Computed mean nearest-neighbour distance and band gap of films with (11-20) faces

The table lists mean nearest-neighbour distance and band gap for 12 films with (11-20) faces, calculated at the PBE level with VASP.

| crystal | crystal structure | film | mean nearest-neighbour distance (Å) | band gap (eV) |
|---|---|---|---|---|
| SbAs(11-20) | – | 9 Å, As at the surface | 2.59 | 0.0 |
| NiAuSb2(11-20) | P-3m1 | 6.3 Å | 2.62 | 0.0 |
| NiPt(11-20) | R-3m | 8.1 Å | 2.55 | 0.0 |
| Cd2HgSeS2(11-20) | P3m1 | 4.3 Å | 2.51 | 1.7 |
| TaVN2(11-20) | P-6m2 | 8.6 Å | 2.05 | 0.0 |
| Al2SbAs(11-20) | R3m | 12.7 Å | 2.53 | 0.7 |
| MgSnN2(11-20) | P-6m2 | 3.7 Å | 2.10 | 0.3 |
| Pt2Si3(11-20) | P6_3/mmc | 7.9 Å | 2.40 | 0.0 |
| IrTe2(11-20) | CdI2 type | 9.8 Å | 2.60 | 0.0 |
| Al4Sb2AsP(11-20) | R3m | 10.5 Å | 2.50 | 0.6 |
| NaCoO2(11-20) | R-3m | 8.8 Å | 2.00 | 0.0 |
| MgHf(11-20) | WC type | 7.6 Å | 2.95 | 0.0 |

In this set, band gaps and mean nearest-neighbour distances vary without any clear connection. The mean nearest-neighbour distance ranges from 2.00 Å for NaCoO2(11-20) to 2.95 Å for MgHf(11-20).